**Calculated band gap, formation energy, mean nearest-neighbour distance and density for crystals of space group P2_1/c that contain oxygen**

This table covers 13 crystals of space group P2_1/c that contain oxygen. Listed are band gap, formation energy, mean nearest-neighbour distance and density, calculated at the r2SCAN level with VASP.

```
crystal	band gap (eV)	formation energy (eV/atom)	mean nearest-neighbour distance (Å)	density (g/cm³)
AuO	0.3	-0.1358	2.0182	11.965
TaPO	0.0	-1.5293	2.1546	8.753
WO2	0.0	-1.7939	2.0326	11.915
BaBiO3	0.3	-2.0342	2.2630	7.880
Ca2TaBiO6	0.3	-2.6874	2.1095	6.734
Mg3WO6	3.6	-2.7601	1.9539	5.748
TaNbO4	0.0	-2.8265	2.0059	7.935
Sr2TaInO6	4.7	-3.0066	2.1146	6.976
Ca2MgWO6	3.8	-3.0415	2.0222	5.494
TiSiO4	1.9	-3.0680	1.7982	4.276
TiO2	2.7	-3.3301	1.9185	4.557
YScAl2O6	3.9	-3.4192	1.8361	4.108
ZrHfO4	4.2	-3.8159	2.0828	7.308
```

Ca2MgWO6 (formation energy -3.0415 eV/atom, band gap 3.8 eV) and TiSiO4 (formation energy -3.0680 eV/atom, band gap 1.9 eV) match closely in formation energy but not in band gap. Crystals with a higher formation energy mostly have a smaller band gap.

The tendency does not hold for AuO and TaNbO4. With formation energy values of -0.1358 eV/atom and -2.8265 eV/atom, the band gap of AuO is larger: 0.3 eV against 0.0 eV. The same deviation appears for Sr2TaInO6 and TiO2. With -3.0066 eV/atom against -3.3301 eV/atom, the formation energy of Sr2TaInO6 is higher. Its band gap, 4.7 eV, is nevertheless larger than that of TiO2, 2.7 eV.